**Band gap, ionisation energy and electron affinity for films with (10-10) faces**

Calculated values of band gap, ionisation energy and electron affinity are reported here for 8 films with (10-10) faces. They were obtained with GPAW 26.7.0 at the r2SCAN level.

| crystal | crystal structure | film | band gap (eV) | ionisation energy (eV) | electron affinity (eV) |
|---|---|---|---|---|---|
| MgTe(10-10) | wurtzite | 15.8 Å | 3.073 | 6.071 | 2.998 |
| Mg4PBr5(10-10) | P-62m | 6.8 Å | 3.164 | 5.953 | 2.789 |
| CdS(10-10) | wurtzite | 3.6 Å | 2.356 | 5.952 | 3.596 |
| BN(10-10) | wurtzite | 6.6 Å | 4.816 | 5.901 | 1.085 |
| AlInO3(10-10) | P6_3/mmc | 8.5 Å | 1.937 | 5.887 | 3.949 |
| AlAs(10-10) | wurtzite | 10.5 Å | 1.928 | 5.606 | 3.678 |
| SiC(10-10) | P6_3mc | 10.7 Å, H-capped | 2.989 | 5.171 | 2.182 |
| GaSb(10-10) | wurtzite | 14.9 Å | 0.671 | 4.655 | 3.984 |

BN(10-10) shows the largest band gap of all entries, 4.816 eV. At the other end of the range lies GaSb(10-10), with 0.671 eV. There is a general tendency for the band gap to decrease as the electron affinity increases. The trend does not hold for MgTe(10-10) and SiC(10-10). The electron affinity is larger for MgTe(10-10) (2.998 eV) than for SiC(10-10) (2.182 eV), but the band gap of MgTe(10-10), 3.073 eV, is larger than the 2.989 eV of SiC(10-10).